## Table of shear modulus and elastic constant C12 for crystals of space group R3m

Here we look at 13 crystals of space group R3m. Their shear modulus and elastic constant C12 were calculated in UPET 0.3.1 with PET-OMAD-S, and the table below shows the results.

<table>
<tr><th>crystal</th><th>shear modulus (GPa)</th><th>C12 (GPa)</th></tr>
<tr><td>ScAgSeS</td><td>11</td><td>52.62</td></tr>
<tr><td>CsLaAsCl</td><td>13</td><td>19.43</td></tr>
<tr><td>Bi4Sb3As</td><td>21</td><td>27.32</td></tr>
<tr><td>Zr2Nb2RuN5</td><td>119</td><td>175.25</td></tr>
<tr><td>KLaAsCl</td><td>13</td><td>24.71</td></tr>
<tr><td>Zr2Hf2Ti3N7</td><td>145</td><td>132.88</td></tr>
<tr><td>Si7GeSn2</td><td>35</td><td>46.72</td></tr>
<tr><td>RbLaAsCl</td><td>16</td><td>23.46</td></tr>
<tr><td>CdCu4S5</td><td>17</td><td>72.79</td></tr>
<tr><td>In5As3P2</td><td>27</td><td>39.04</td></tr>
<tr><td>Ti3VWC5</td><td>160</td><td>152.76</td></tr>
<tr><td>K2Ba3Sr2Ca</td><td>4</td><td>5.82</td></tr>
<tr><td>AlInP2</td><td>34</td><td>50.14</td></tr>
</table>

The elastic constant C12 is highest for Zr2Nb2RuN5, at 175.25 GPa, and lowest for K2Ba3Sr2Ca, at 5.82 GPa. If you plot the shear modulus against the elastic constant C12, most points follow a rising trend, so a higher elastic constant C12 usually means a higher shear modulus. Not every pair follows the trend. Compare ScAgSeS and Bi4Sb3As: the elastic constant C12 is 52.62 GPa for ScAgSeS and 27.32 GPa for Bi4Sb3As, while the shear modulus is 11 GPa and 21 GPa, so here the shear modulus is lower for the crystal whose elastic constant C12 is higher. If we follow one element down its group of the periodic table, keeping the rest fixed, the elastic constant C12 falls at each step: KLaAsCl 24.71 GPa, RbLaAsCl 23.46 GPa, CsLaAsCl 19.43 GPa. Averaged over the 5 crystals that contain arsenic, the elastic constant C12 comes to 26.79 GPa, compared with 86.12 GPa for the rest of the table.